**Density and elastic constant C13, crystals of space group R-3m that contain nitrogen**

This table gives 17 crystals of space group R-3m that contain nitrogen with their density and elastic constant C13, calculated in MACE with MACE-MPA-0.

| crystal | density (g/cm³) | C13 (GPa) |
|---|---|---|
| MgTl2N2 | 9.519 | 39.7 |
| CdCN2 | 4.602 | 77.2 |
| Y2Ga3N5 | 6.492 | 82.6 |
| Y3AlN4 | 5.516 | 84.9 |
| Sc4GaN5 | 4.780 | 86.6 |
| Hf3Sn3N8 | 8.809 | 88.6 |
| Si5PbN8 | 5.656 | 88.9 |
| Y2ScGaN4 | 5.744 | 89.3 |
| LuZrN2 | 9.690 | 106.8 |
| VCdN2 | 7.224 | 137.0 |
| HfTiCN | 9.443 | 151.0 |
| Zr5C2N3 | 6.919 | 153.6 |
| Hf8BN3O4 | 13.321 | 155.5 |
| Zr2W3N5 | 11.950 | 159.1 |
| Zr4HfCN4 | 8.269 | 175.3 |
| Zr3Hf4N7 | 10.810 | 193.7 |
| HfTaNb2N4 | 11.149 | 299.1 |

- Of all entries, Hf8BN3O4 has the highest density, 13.321 g/cm³, and CdCN2 the lowest density, 4.602 g/cm³.
- Elastic constant C13 tends to be higher where density is higher.
- Compare MgTl2N2 and Y2ScGaN4. MgTl2N2 has a higher density (9.519 g/cm³ vs 5.744 g/cm³), but its elastic constant C13 is lower: 39.7 GPa vs 89.3 GPa.
- Mean density: 10.300 g/cm³ for the 6 crystals that contain hafnium, 7.099 g/cm³ for the others.
- For MgTl2N2 and HfTiCN, density nearly matches (9.519 g/cm³ vs 9.443 g/cm³), but elastic constant C13 does not (39.7 GPa vs 151.0 GPa).